# Computed work function, density of states near the Fermi level and layer spacing of sheets that contain niobium

The table lists 10 sheets that contain niobium together with their work function, density of states near the Fermi level and layer spacing. All values were calculated with rVV10 in the unnamed code.

```
crystal	form	work function (eV)	DOS within 0.2 eV of the Fermi level (states/eV per atom)	layer spacing (Å)
TaNbPdSe6	2 layers	5.304	0.16	6.280
Nb2PdSe2S4	2 layers	5.480	0.17	6.034
NbW2S6	2 layers	5.934	0.36	6.106
Nb2W2MoS10	2 layers	6.008	0.38	6.092
HfTaNb2S8	2 layers	5.656	0.39	5.915
Nb3ReSe8	2 layers	5.462	0.47	6.478
NbMoS4	2 layers	6.197	0.56	6.071
NbWTe4	2 layers	5.099	0.56	7.019
NbS2	parallel, S over S	5.499	0.64	6.426
TiNbSe	2 layers	4.498	0.66	10.057
```

Of all the crystals here, TiNbSe has the largest layer spacing, with 10.057 Å. The smallest layer spacing is found for HfTaNb2S8, with 5.915 Å. Compare the columns for work function and layer spacing. Where the work function is larger, the layer spacing is mostly smaller. Not every pair fits. Compare NbW2S6 (work function 5.934 eV, layer spacing 6.106 Å) with Nb2PdSe2S4 (work function 5.480 eV, layer spacing 6.034 Å). The work function is larger for NbW2S6, and yet the layer spacing is larger. The same kind of exception appears for Nb2W2MoS10 and HfTaNb2S8. Although Nb2W2MoS10 has the larger work function of the two (6.008 eV against 5.656 eV), its layer spacing of 6.092 Å is larger than that of HfTaNb2S8, which is 5.915 Å. For the layer spacing, a mean of 6.107 Å holds for the 6 crystals that contain sulfur, and a mean of 7.458 Å for the others.